**Crystals of space group P3m1: volume per atom, net spin moment per atom and density of states near the Fermi level**

For 11 crystals of space group P3m1, we calculated the volume per atom, net spin moment per atom and density of states near the Fermi level. The calculations used PBEsol and were carried out in VASP. The mean atomic mass needs no simulation. Each formula determines it.

| crystal | volume per atom (Å³) | net moment per atom (μB) | DOS within 0.2 eV of the Fermi level (states/eV per atom) | mean atomic mass (u) |
|---|---|---|---|---|
| Mn3Cu3Sb2As | 17.099 | 1.43 | 0.51 | 74.9 |
| Mn2NiSe2S | 15.973 | 1.29 | 0.45 | 59.8 |
| NiAuPd2 | 14.321 | 0.30 | 1.37 | 117.1 |
| AlCoAg | 13.834 | 0.30 | 0.76 | 64.6 |
| MnFe2PtGe2 | 13.129 | 1.12 | 0.79 | 84.5 |
| AlCoPt | 13.047 | 0.17 | 0.84 | 93.7 |
| CoCuRu | 11.923 | 0.00 | 1.28 | 74.5 |
| MgCo3O4 | 11.234 | 1.07 | 0.90 | 33.1 |
| NiCu | 10.827 | 0.20 | 1.15 | 61.1 |
| ZrTiMo2N4 | 10.250 | 0.05 | 0.47 | 48.4 |
| TaCrRu2N4 | 9.779 | 0.20 | 0.77 | 61.4 |

As a rule, the volume per atom is larger where the net spin moment per atom is larger. TaCrRu2N4 and CoCuRu go against this tendency. TaCrRu2N4 has the larger net spin moment per atom, 0.20 μB against 0.00 μB. Yet its volume per atom is smaller, 9.779 Å³ against 11.923 Å³.